Volume per atom, elastic constant C11 and density of states near the Fermi level across crystals of two elements

This page collects 8 crystals of two elements together with their volume per atom, elastic constant C11 and density of states near the Fermi level, which we calculated with r2SCAN+D3(BJ) using the unnamed code.

```
crystal            volume per atom (Å³)  C11 (GPa)  DOS within 0.2 eV of the Fermi level (states/eV per atom)
CuI2 (P4_2/nmc)                   32.01       37.9                                                      0.986
YI (P-3m1)                        35.55       46.3                                                      1.454
NbTe2 (P6_3/mmc)                  27.19      100.5                                                      0.984
PdSe2 (CdI2 type)                 19.75      147.9                                                      0.382
NbSe2 (P6_3/mmc)                  22.29      151.2                                                      0.927
NiSe2 (P6_3mc)                    18.50      160.2                                                      0.412
TaSe2 (P6_3/mmc)                  22.26      169.1                                                      0.764
NiS2 (P6_3mc)                     16.11      193.0                                                      0.307
```

Crystals with a higher elastic constant C11 mostly have a smaller volume per atom, although the trend is not strict. The tendency does not hold for YI and CuI2. Although the elastic constant C11 of YI is higher (46.3 GPa against 37.9 GPa), its volume per atom is larger than that of CuI2 (35.55 Å³ against 32.01 Å³). The 4 crystals that contain selenium have a mean elastic constant C11 of 157.1 GPa, while the others average 94.4 GPa.